**Crystals of four elements: effective hole mass and formation energy**

Values of effective hole mass and formation energy are given for 14 crystals of four elements. All were obtained from PBEsol calculations performed with VASP.

\begin{tabular}{lrr}
\hline
crystal & hole mass (mₑ) & formation energy (eV/atom) \\
\hline
GaInB2N4 (Amm2) & 0.50 & -0.35 \\
La5YTa2O14 (C2/m) & 2.18 & -3.45 \\
LaSc5GaN7 (Cm) & 0.74 & -1.61 \\
LuScAl2O6 (Imm2) & 1.21 & -3.34 \\
Zn3Hg2SeS4 (I-4m2) & 0.15 & -0.53 \\
YV2AlO8 (I-4) & 1.63 & -2.73 \\
YScGa2O6 (P-3m1) & 1.14 & -2.80 \\
ZnGa2Te2Se2 (C2) & 0.19 & -0.46 \\
Ta3NbAl4O16 (Immm) & 1.64 & -2.96 \\
CaH12Br2O6 (P321) & 1.28 & -1.29 \\
Cd8Te6SeS (Cm) & 0.14 & -0.41 \\
SrTaNO2 (P4mm) & 0.47 & -2.47 \\
TaNbAl2O8 (P2) & 1.55 & -2.98 \\
MgZn2CdO4 (P1) & 0.51 & -1.63 \\
\hline
\end{tabular}

Of the crystals listed, La5YTa2O14 has the largest effective hole mass (2.18 mₑ) and Cd8Te6SeS the smallest (0.14 mₑ). The table shows a tendency for the formation energy and the effective hole mass to vary in opposite directions. Although GaInB2N4 has a higher formation energy than Zn3Hg2SeS4 (-0.35 eV/atom and -0.53 eV/atom), its effective hole mass of 0.50 mₑ is larger than the 0.15 mₑ of Zn3Hg2SeS4. Among the crystals, the 3 that contain selenium average 0.16 mₑ in effective hole mass, against 1.17 mₑ for the remainder.